**Computed shear modulus and mean nearest-neighbour distance for crystals of two elements**

Listed below are 6 crystals of two elements with their shear modulus and mean nearest-neighbour distance, each worked out in MACE 0.3.16 with MACE-MPA-0.

\begin{tabular}{lrrr}
\hline
crystal & structure & shear modulus (GPa) & mean nearest-neighbour distance (Å) \\
\hline
SiGe & zinc blende & 42.90 & 2.416 \\
NbP4 & P4/mmm & 64.97 & 2.283 \\
Co5Ir & Cmmm & 117.91 & 2.507 \\
InTe & Pnnm & 10.03 & 2.875 \\
LaSn4 & Cmcm & 19.86 & 3.184 \\
TaCu3 & Cu3Au type & 23.52 & 2.702 \\
\hline
\end{tabular}

The shear modulus ranges from 10.03 GPa for InTe up to 117.91 GPa for Co5Ir. On the whole, crystals with a larger mean nearest-neighbour distance have a lower shear modulus, though not every pair follows this. Co5Ir goes against this: its mean nearest-neighbour distance is larger than that of SiGe (2.507 Å against 2.416 Å), yet its shear modulus is higher (117.91 GPa against 42.90 GPa).